### Crystals of space group Cm compared by density, volume per atom, minimum optical phonon frequency and maximum zone-centre phonon frequency without LO shift

Below are density, volume per atom, minimum optical phonon frequency and maximum zone-centre phonon frequency without LO shift for 8 crystals of space group Cm. All values come from MACE-MPA-0 calculations run in MACE 0.3.16.

| crystal | density (g/cm³) | volume per atom (Å³) | min. optical phonon at Γ (cm⁻¹) | max. phonon at Γ, no LO shift (cm⁻¹) |
|---|---|---|---|---|
| ZrHf2Ti3N6 | 8.6 | 10.89 | 99.11 | 609.4 |
| Ga2Ni3Sn2 | 8.0 | 16.47 | 82.36 | 236.2 |
| Nb5Se3S | 7.3 | 18.51 | 79.30 | 295.1 |
| Ga3Sn | 5.9 | 22.89 | 45.00 | 184.9 |
| Sc4HfSi2GeO14 | 4.2 | 12.84 | 38.27 | 994.9 |
| Sr2Pb2As3Cl3 | 5.0 | 30.36 | 25.57 | 197.4 |
| Sc3Al3Ga2N8 | 4.8 | 10.01 | −102.85 | 667.3 |
| In5BP3N3 | 5.4 | 18.36 | −553.90 | 816.2 |

At 99.11 cm⁻¹, the minimum optical phonon frequency of ZrHf2Ti3N6 is the highest in the table. At −553.90 cm⁻¹, that of In5BP3N3 is the lowest. A higher minimum optical phonon frequency tends to come with a higher density. Compare Sc4HfSi2GeO14 and In5BP3N3. With 38.27 cm⁻¹, the minimum optical phonon frequency of Sc4HfSi2GeO14 is higher than the −553.90 cm⁻¹ of In5BP3N3, yet its density, 4.2 g/cm³, is lower than 5.4 g/cm³. The mean minimum optical phonon frequency is −185.88 cm⁻¹ among the 3 crystals that contain nitrogen and 54.10 cm⁻¹ among the others. The table reports imaginary phonon frequencies as negative numbers. Where one appears, the structure is not stable in this form. Not every crystal here is known to exist outside calculations, and this kind of calculation does not show which ones can be made.